### Point defects in crystals that contain nitrogen: calculated gap between filled and empty levels and defect formation energy

The gap between filled and empty levels and defect formation energy shown below for 8 point defects in crystals that contain nitrogen were calculated with r2SCAN, with every run done in VASP 6.6.1.

```
crystal	crystal structure	defect	gap between filled and empty levels (eV)	defect formation energy (eV)
GaInN2	Cm	Ga interstitial, cell of 37 atoms	0.00	6.110
Al2Ga3InP3N3	P31m	Ga-on-Al antisite, cell of 36 atoms	0.00	1.447
Sc3AlIn2N6	P4mm	Sc vacancy (site 2 of 3), cell of 47 atoms	0.00	8.899
Ge5SnN8	Pm	Ge vacancy (site 4 of 5), cell of 27 atoms	0.46	8.890
Al2In5P5N2	Imm2	P-on-N antisite (next to 2 Al and 2 In), cell of 28 atoms	0.51	-0.646
AlIn3N4	Pm	In-on-Al antisite, cell of 32 atoms	0.67	2.704
YSc2InN4	P2/m	Y-on-In antisite, cell of 32 atoms	1.05	-4.053
SiGe2Sn3N8	Pm	Sn-on-Ge antisite (site 1 of 2), cell of 28 atoms	1.56	0.649
```

Where the gap between filled and empty levels is larger, the defect formation energy is usually lower. Compare the Ge vacancy in Ge5SnN8 and the Ga-on-Al antisite in Al2Ga3InP3N3. The gap between filled and empty levels of the Ge vacancy in Ge5SnN8 (0.46 eV) is larger than that of the Ga-on-Al antisite in Al2Ga3InP3N3 (0.00 eV), but the defect formation energy of the Ge vacancy in Ge5SnN8 (8.890 eV) is higher than that of the Ga-on-Al antisite in Al2Ga3InP3N3 (1.447 eV). The Sc vacancy in Sc3AlIn2N6 has the highest defect formation energy in the set, at 8.899 eV, while the lowest defect formation energy belongs to the Y-on-In antisite in YSc2InN4, at -4.053 eV.